**Survey of crystals that contain indium with respect to density of states near the Fermi level and Fermi velocity**

The following table contains 12 crystals that contain indium. For each, the density of states near the Fermi level and Fermi velocity were computed with LDA (VWN) in FLEUR MaX-R8.1. All calculations were performed on structures that had been relaxed beforehand with r2SCAN.

| crystal | structure | DOS within 0.2 eV of the Fermi level (states/eV per atom) | mean Fermi velocity (×10⁵ m/s) |
|---|---|---|---|
| InHg | R-3m | 0.427 | 12.3 |
| InAg | C2/m | 0.309 | 12.1 |
| InCuSn | half-Heusler | 0.376 | 11.7 |
| In2Au | antifluorite | 0.344 | 11.5 |
| LiInSn | half-Heusler | 0.437 | 11.2 |
| InCu2Sn | Cmmm | 0.339 | 10.6 |
| InNiSn | half-Heusler | 0.391 | 8.8 |
| InNiBi | half-Heusler | 0.436 | 7.6 |
| InNiSb | half-Heusler | 0.380 | 7.5 |
| In2TeS | R-3m | 0.499 | 7.1 |
| InNiAu2 | I-4m2 | 0.485 | 6.6 |
| InAuSb2 | P3m1 | 0.548 | 6.3 |

Of the crystals in the table, InAuSb2 has the highest density of states near the Fermi level at 0.548 states/eV per atom, and InAg the lowest at 0.309 states/eV per atom. As a rule, the crystals whose density of states near the Fermi level is higher are those whose Fermi velocity is lower. The tendency is not without exceptions. Not every pair follows the trend, however. InHg has a higher density of states near the Fermi level than InCu2Sn, with 0.427 states/eV per atom compared with 0.339 states/eV per atom, but its Fermi velocity of 12.3 ×10⁵ m/s is higher than the 10.6 ×10⁵ m/s of InCu2Sn.